Here we compare 9 films with (001) faces. For each one the table gives the density of states near the Fermi level and work function. The values come from r2SCAN calculations in the unnamed code. We take the structures as relaxed with PBEsol.

| crystal | crystal structure | film | DOS within 0.2 eV of the Fermi level (states/eV per atom) | work function (eV) |
|---|---|---|---|---|
| Ga4Ru3(001) | C2/m | 4.8 Å | 1.11 | 4.24 |
| Nb2VSi6(001) | C222 | 6.5 Å | 0.86 | 3.91 |
| CoRuSi2(001) | P2_1 | 4.6 Å | 0.63 | 4.54 |
| Al4Ni3(001) | C2/m | 12.4 Å | 0.50 | 4.76 |
| NiSbSe(001) | P2_13 | 9.0 Å | 0.43 | 4.63 |
| MgHg2(001) | – | 14 Å, Hg at the surface | 0.37 | 4.04 |
| Ni2RuSi6(001) | Immm | 11.6 Å | 0.35 | 5.11 |
| CoNiSi4(001) | C2/m | 12.9 Å | 0.34 | 5.09 |
| Ni3PtSi4(001) | – | 9 Å, Pt at the surface | 0.29 | 4.93 |

The work function ranges from 3.91 eV for Nb2VSi6(001) to 5.11 eV for Ni2RuSi6(001). Crystals with a larger work function mostly have a lower density of states near the Fermi level. An exception is CoRuSi2(001) against MgHg2(001). Its work function is larger (4.54 eV against 4.04 eV), yet its density of states near the Fermi level is higher (0.63 states/eV per atom against 0.37 states/eV per atom). Group the crystals. Those that contain nickel (5 of them) average 4.90 eV in work function. The remaining ones average 4.18 eV.